This memo reports density and lattice parameter a for 8 crystals of space group P-31m. All values come from WC calculations in SIESTA.

```json
[
  {"crystal": "Hf6O", "density (g/cm³)": 13.596, "a (Å)": 5.4970},
  {"crystal": "Mo6O", "density (g/cm³)": 9.838, "a (Å)": 4.9867},
  {"crystal": "PbSb2O6", "density (g/cm³)": 6.676, "a (Å)": 5.4113},
  {"crystal": "NiAs2O6", "density (g/cm³)": 5.706, "a (Å)": 4.8423},
  {"crystal": "SrSb2O6", "density (g/cm³)": 5.311, "a (Å)": 5.3762},
  {"crystal": "Li2HfF6", "density (g/cm³)": 5.117, "a (Å)": 4.9889},
  {"crystal": "Li2ZrF6", "density (g/cm³)": 3.617, "a (Å)": 5.0030},
  {"crystal": "SrAs2S6", "density (g/cm³)": 3.349, "a (Å)": 6.1543}
]
```

These results do not tie the lattice parameter a to the density in any consistent way. The lattice parameter a ranges from 4.8423 Å for NiAs2O6 up to 6.1543 Å for SrAs2S6.